# Survey of effective electron mass, effective hole mass and ionisation energy in sheets that contain sulfur

For 9 sheets that contain sulfur, the effective electron mass, effective hole mass and ionisation energy were calculated with LDA in SIESTA 5.4.2. The results follow. The geometries come from an earlier relaxation with PBE+D3(BJ).

```
crystal            form  electron mass (mₑ)  hole mass (mₑ)  ionisation energy (eV)
In4Se3S    single layer               0.187            3.30                    6.22
Pd3P2S8        3 layers               1.627            1.20                    6.23
WSeS       single layer               0.372            0.48                    5.69
SnSeS          2 layers               0.323            0.42                    6.32
PtSnSe2S2      2 layers               0.506            0.35                    5.51
Hf2TiSnS8  single layer               0.328            0.32                    6.37
ZrSnSe3S   single layer               0.553            0.28                    6.19
HfS2           2 layers               0.412            0.24                    6.49
Bi2S2O     single layer               0.123            0.10                    5.27
```

At the two ends of the range in ionisation energy stand HfS2, with 6.49 eV, and Bi2S2O, with 5.27 eV. The ionisation energy and the effective electron mass show no evident connection here. The ionisation energy hardly separates In4Se3S (6.22 eV) from Pd3P2S8 (6.23 eV). Their effective electron masses, 0.187 mₑ and 1.627 mₑ, differ distinctly.